Below are elastic constant C33, Debye temperature, band gap and elastic constant C12 of 20 crystals that contain calcium. The values come from r2SCAN calculations run in the unnamed code.

```
crystal,C33 (GPa),elastic Debye temperature (K),band gap (eV),C12 (GPa)
CaMgTi2P4 (P4/mmm),221.25,525,0.00,37.21
CaCoNiSi2 (I-4m2),181.42,510,0.00,53.10
CaCuO2 (P4/mmm),199.36,573,0.00,160.95
Ca3La3CdPb (R-3m),61.76,193,0.00,17.63
Ca2Ti2O5 (P4/mmm),196.07,644,0.00,168.75
CaMgHf2P4 (P4/mmm),253.90,416,0.00,35.18
CaCoNiGe2 (I-4m2),151.14,396,0.00,35.34
Rb5Ca2As3 (I4/mmm),36.04,196,0.46,14.26
BaCa3Sb2O (I4mm),41.91,266,1.13,29.12
Ca2CdHgS4 (P3m1),69.93,164,1.21,43.01
Ca2GaAgSe4 (I-42m),52.54,128,1.75,39.23
BaCaSn2O6 (P4/mmm),312.72,540,2.07,98.26
SrCaTe2 (P4/mmm),86.28,232,2.07,31.31
CaSn2PbO6 (P4/mmm),320.03,501,2.45,97.60
SrCaS2 (P4/mmm),127.06,392,2.85,43.05
Ca2ScBiO6 (R-3),155.07,505,2.88,115.20
BaCaHf2O6 (P4/mmm),357.14,494,4.24,87.00
Ca3MgO4 (P4/mmm),242.12,713,4.39,65.19
CaWO4 (I4_1/a),135.15,354,4.60,66.36
CaWO4 (I4_1/amd),154.28,319,4.92,35.08
```

Elastic constant C12 ranges from 14.26 GPa for Rb5Ca2As3 to 168.75 GPa for Ca2Ti2O5. Crystals with a higher Debye temperature mostly have a higher elastic constant C12 as well. The tendency does not hold for CaMgTi2P4 and CaWO4 (I4_1/a). Despite a higher Debye temperature (525 K against 354 K), CaMgTi2P4 has a lower elastic constant C12, 37.21 GPa against 66.36 GPa. Mean elastic constant C12: 92.35 GPa for the 10 crystals that contain oxygen, 34.93 GPa for the rest. The Debye temperature of CaCoNiSi2 and Ca2ScBiO6 is almost equal, 510 K and 505 K. Their elastic constant C12 differs clearly: 53.10 GPa against 115.20 GPa.

Whether all of these crystals can be made is not settled by calculations of this kind. Some are known only on paper.